Here are 17 point defects in crystals that contain gallium. The columns show maximum atomic spin moment and maximum gap near the Fermi level. These are calculated values. The method is PBE, and the program is GPAW. A separate method was used for the structures. They were relaxed with PBEsol first.

```
crystal     crystal structure                                                                                defect  max. spin moment of an atom (μB)  max. gap near the Fermi level (eV)
MgAlGaO4                  R3m                                                   Mg-on-Al antisite, cell of 28 atoms                              0.07                                 3.1
AlGaCu2O4               P-3m1                                                            Cd-doped, cell of 32 atoms                              0.09                                 1.3
Ga3InO6                    R3                                                                              16.7% Zn                              0.10                                 1.8
ScAl2GaN4                P3m1                                                            Zn-doped, cell of 32 atoms                              0.13                                 2.7
Al3Ga2InN6               P3m1                                                            Pb-doped, cell of 36 atoms                              0.14                                 0.5
GaAlP2                   P3m1                                            Al vacancy (site 3 of 3), cell of 35 atoms                              0.21                                 1.1
GaN                  wurtzite                                                      N interstitial, cell of 37 atoms                              0.21                                 0.5
AlGa5N6                    Cm                                            Ga vacancy (site 2 of 5), cell of 35 atoms                              0.23                                 1.7
Al2GaN3                    Cm                                            Al vacancy (site 4 of 4), cell of 35 atoms                              0.23                                 2.5
GaInN2                   P3m1  In vacancy (site 1 of 2), +2.4% biaxial strain in the (0001) plane, cell of 31 atoms                              0.25                                 0.2
GaAlN2                   P3m1                                            Ga vacancy (site 1 of 2), cell of 31 atoms                              0.25                                 1.4
AlGa2N3                    Cm                                            Ga vacancy (site 1 of 4), cell of 23 atoms                              0.26                                 1.6
ScGa2InO6                  R3                                                                               16.7% N                              0.28                                 1.6
AlGaIn2O6                  Cm                                            In vacancy (6-fold site), cell of 29 atoms                              0.36                                 1.7
Li2AlGaO4              C222_1                                                                                25% Ti                              0.58                                 3.9
GaAlSb2                   R3m                                                            Ti-doped, cell of 28 atoms                              0.69                                 0.5
ZnGa2O4                spinel                                                            Mn-doped, cell of 28 atoms                              4.28                                 0.8
```

Compare the maximum atomic spin moment with the maximum gap near the Fermi level. No clear pattern appears. The top value of the maximum atomic spin moment belongs to Mn-doped ZnGa2O4: 4.28 μB. The bottom value belongs to the Mg-on-Al antisite in MgAlGaO4: 0.07 μB.